Computed band gap and ionisation energy of selected films with (0001) faces

We calculated the band gap and ionisation energy of 7 films with (0001) faces with HSE06@PBE in GPAW 26.7.0, and the table summarizes the results. All structures used here were first relaxed with PBE.

\begin{tabular}{lrrrr}
\hline
crystal & crystal structure & film & band gap (eV) & ionisation energy (eV) \\
\hline
Si(0001) & P6\_3/mmc & 15.9 Å, H-capped & 1.24 & 4.823 \\
Al2GaBiO6(0001) & – & 9 Å, Bi at the surface & 4.73 & 5.666 \\
AlN(0001) & – & 15 Å, Al at the surface & 4.36 & 6.027 \\
Si3N4(0001) & P6\_3/m & 7.3 Å & 3.27 & 6.677 \\
Y2O3(0001) & P-3m1 & 17.7 Å & 5.76 & 7.509 \\
AlGaO3(0001) & R-3 & 13.4 Å & 5.27 & 7.868 \\
SiO2(0001) & P3\_121 & 7.4 Å & 5.32 & 9.846 \\
\hline
\end{tabular}

The ionisation energy and the band gap tend to go together in this table: a higher ionisation energy usually comes with a larger band gap. Compare Si3N4(0001) with Al2GaBiO6(0001). Although Si3N4(0001) has the higher ionisation energy (6.677 eV versus 5.666 eV), its band gap of 3.27 eV is smaller than the 4.73 eV of Al2GaBiO6(0001).

Of all the crystals listed, Y2O3(0001) has the largest band gap, at 5.76 eV. The smallest value belongs to Si(0001), at 1.24 eV. Averaged over the 4 crystals that contain oxygen, the band gap is 5.27 eV. For the remaining crystals the mean is 2.96 eV.